### Results for crystals of space group P6/mmm that contain copper: density and lattice parameter a

Calculations with LDA, carried out in VASP 6.6.1, gave the density and lattice parameter a of 8 crystals of space group P6/mmm that contain copper shown in the table. The mean atomic mass was not calculated but followed directly from the formula of each crystal.

<table>
<tr><th>crystal</th><th>mean atomic mass (u)</th><th>density (g/cm³)</th><th>a (Å)</th></tr>
<tr><td>SrCu5</td><td>68</td><td>7.581</td><td>5.1233</td></tr>
<tr><td>LaCu2</td><td>89</td><td>7.705</td><td>4.2282</td></tr>
<tr><td>TiCu2</td><td>58</td><td>7.833</td><td>4.1587</td></tr>
<tr><td>YCu5</td><td>68</td><td>8.134</td><td>4.9091</td></tr>
<tr><td>LaCu5</td><td>76</td><td>8.601</td><td>5.0390</td></tr>
<tr><td>Cu2Mo</td><td>74</td><td>10.041</td><td>4.1546</td></tr>
<tr><td>TaCu2</td><td>103</td><td>13.113</td><td>4.1781</td></tr>
<tr><td>Cu2W</td><td>104</td><td>13.887</td><td>4.1401</td></tr>
</table>

When the crystals were compared pairwise, the one with the higher density usually had the smaller lattice parameter a. An exception was LaCu5, whose density of 8.601 g/cm³ exceeded the 7.705 g/cm³ of LaCu2, while its lattice parameter a of 5.0390 Å was larger than the 4.2282 Å of LaCu2. The largest lattice parameter a in the set belonged to SrCu5, at 5.1233 Å, while Cu2W had the smallest lattice parameter a, at 4.1401 Å.